A table of crystals of four elements with their maximum atomic spin moment and band gap on the k-point mesh

We calculated the maximum atomic spin moment and band gap on the k-point mesh for 12 crystals of four elements with PBE+U in VASP 6.6.1. The results are given in the table. Gaps under 0.1 eV are given as zero.

```
crystal	max. spin moment of an atom (μB)	gap on the k-point mesh (eV)
Mg3NiSi4O12 (C2)	1.8	4.4
NaCrCu2F7 (C2/c)	3.0	0.0
Li2GaFeF7 (Imma)	3.8	3.0
Ba3CrCoO6 (R-3c)	3.0	2.4
Gd3CuSiS7 (P6_3)	6.9	1.6
Ba2GdWO6 (I4/mmm)	6.8	1.5
Cr2In6SnO8 (Immm)	3.7	0.0
SrV2GeO6 (Cc)	1.9	0.9
Ca2YCr3O8 (P4/mmm)	2.8	0.5
Zn4Co3NiO8 (Cm)	2.7	0.8
Rb2MgCoF6 (P4/mmm)	2.8	3.1
CsK2MnF6 (I4/mmm)	3.8	1.6
```

Averaged over the 4 crystals that contain chromium, the band gap on the k-point mesh was 0.7 eV. The remaining crystals averaged 2.1 eV. Knowing the band gap on the k-point mesh of a crystal in this set did not tell us much about its maximum atomic spin moment.

It should be kept in mind that calculations like these do not show whether all of these crystals can be made. Some exist only on paper.